GPAW 26.7.0 was used to calculate maximum gap near the Fermi level and maximum atomic spin moment at the PBEsol level for 15 tin vacancies in crystals that contain oxygen, and the table reports the values obtained.

| crystal | crystal structure | defect | max. gap near the Fermi level (eV) | max. spin moment of an atom (μB) |
|---|---|---|---|---|
| Sn3PbO8 | Cmmm | Sn vacancy (site 1 of 2), cell of 23 atoms | 0.4 | 0.394 |
| CdSnO3 | R32 | Sn vacancy, cell of 29 atoms | 0.5 | 0.323 |
| SiSn3O8 | Immm | Sn vacancy (site 2 of 2), cell of 35 atoms | 0.9 | 0.417 |
| GeSnO4 | Pmn2_1 | Sn vacancy, cell of 23 atoms | 1.0 | 0.407 |
| GeSn3O8 | Pmmm | Sn vacancy (site 1 of 3), cell of 23 atoms | 1.0 | 0.354 |
| HfGeSn2O8 | Immm | Sn vacancy, cell of 23 atoms | 1.1 | 0.536 |
| SnO2 | P4_2/mnm | Sn vacancy, cell of 23 atoms | 1.2 | 0.409 |
| SiGeSn2O8 | Cmm2 | Sn vacancy (site 2 of 2), cell of 23 atoms | 1.4 | 0.385 |
| TiSnO4 | Pmn2_1 | Sn vacancy, cell of 23 atoms | 1.9 | 0.398 |
| HfSn3O8 | C2/m | Sn vacancy (site 1 of 2), cell of 35 atoms | 2.1 | 0.303 |
| SnSiO4 | P2 | Sn vacancy (site 1 of 2), cell of 35 atoms | 2.1 | 0.257 |
| Si2SnO6 | C2 | Sn vacancy, cell of 35 atoms | 2.3 | 0.481 |
| SrSnO3 | Imma | Sn vacancy, cell of 29 atoms | 2.4 | 0.318 |
| Mg2GeSnO6 | R3 | Sn vacancy, cell of 39 atoms | 2.5 | 0.363 |
| HfSnO4 | Cmmm | Sn vacancy, cell of 23 atoms | 2.6 | 0.444 |

From these data, no systematic connection between maximum atomic spin moment and maximum gap near the Fermi level can be stated. Maximum gap near the Fermi level ranges from 0.4 eV for the Sn vacancy in Sn3PbO8 to 2.6 eV for the Sn vacancy in HfSnO4. The Sn vacancy in CdSnO3 and the Sn vacancy in SrSnO3 have nearly the same maximum atomic spin moment (0.323 μB and 0.318 μB) but clearly different maximum gaps near the Fermi level (0.5 eV and 2.4 eV).